The table below gives the volume per atom and density of 11 crystals that contain tantalum, calculated with PBE in VASP.

<table>
<tr><th>crystal</th><th>volume per atom (Å³)</th><th>density (g/cm³)</th></tr>
<tr><td>TaW (Amm2)</td><td>17.07</td><td>17.7</td></tr>
<tr><td>TaWMo2CN3 (P3m1)</td><td>10.47</td><td>12.1</td></tr>
<tr><td>Hf6TaB7 (C2/m)</td><td>13.79</td><td>11.4</td></tr>
<tr><td>Ti2TaRu4Mo (P4/mmm)</td><td>15.10</td><td>10.7</td></tr>
<tr><td>ZrTa3Nb4N8 (P3m1)</td><td>10.88</td><td>10.7</td></tr>
<tr><td>TaNb2N3 (Immm)</td><td>11.00</td><td>10.3</td></tr>
<tr><td>TiTaNb4N6 (P3m1)</td><td>10.60</td><td>8.9</td></tr>
<tr><td>TaGeC2 (P3m1)</td><td>13.26</td><td>8.7</td></tr>
<tr><td>Ti2TaNiSi4 (Pm)</td><td>14.40</td><td>6.5</td></tr>
<tr><td>Ta2Nb2Al10CuAg (I4/mmm)</td><td>16.24</td><td>6.3</td></tr>
<tr><td>KTaAl2O6 (P4mm)</td><td>11.79</td><td>5.2</td></tr>
</table>

In this table, the volume per atom and the density show no clear relation to each other. Density equals mean atomic mass over volume per atom. When these are given in u and Å³, the factor 1.6605 converts the result to g/cm³.